## A table of lattice parameter a, maximum zone-centre phonon frequency without LO shift and minimum optical phonon frequency for crystals with the half-Heusler structure

The table below lists the lattice parameter a, maximum zone-centre phonon frequency without LO shift and minimum optical phonon frequency of 11 crystals with the half-Heusler structure, all calculated with CHGNet 0.3.0 in the chgnet package.

| crystal | a (Å) | max. phonon at Γ, no LO shift (cm⁻¹) | min. optical phonon at Γ (cm⁻¹) |
|---|---|---|---|
| LiZnN | 4.9253 | 356.6 | 253.24 |
| LiZnP | 5.7323 | 197.1 | 167.79 |
| ZrSO | 5.7852 | 389.8 | -299.36 |
| CeSO | 6.1114 | 273.1 | 75.69 |
| MgNiBi | 6.2657 | 163.5 | 82.26 |
| ScPtSb | 6.4106 | 101.5 | 63.40 |
| LuPtSb | 6.5324 | 109.6 | 86.05 |
| YPtSb | 6.6217 | 113.0 | 98.70 |
| LuPtBi | 6.6794 | 85.0 | 74.81 |
| GdPtBi | 6.8028 | 86.8 | 71.41 |
| LaPtBi | 6.9678 | 90.2 | 81.20 |

Next, compare lattice parameter a and maximum zone-centre phonon frequency without LO shift. In this table, a larger lattice parameter a usually goes along with a lower maximum zone-centre phonon frequency without LO shift. Not every pair follows it. Compare YPtSb and ScPtSb: the lattice parameter a of YPtSb is 6.6217 Å, that of ScPtSb is 6.4106 Å, but for the maximum zone-centre phonon frequency without LO shift we find 113.0 cm⁻¹ for YPtSb and 101.5 cm⁻¹ for ScPtSb, so the maximum zone-centre phonon frequency without LO shift of YPtSb is higher. On average, the lattice parameter a is 6.6691 Å for the 6 crystals that contain platinum and 5.7640 Å for the remaining ones. Compare LiZnP and ZrSO: their lattice parameter a is nearly the same (5.7323 Å and 5.7852 Å), but their maximum zone-centre phonon frequency without LO shift differs clearly (197.1 cm⁻¹ and 389.8 cm⁻¹).

In this table, a negative phonon frequency stands for an imaginary frequency. An imaginary frequency tells us that the structure is not stable in this form.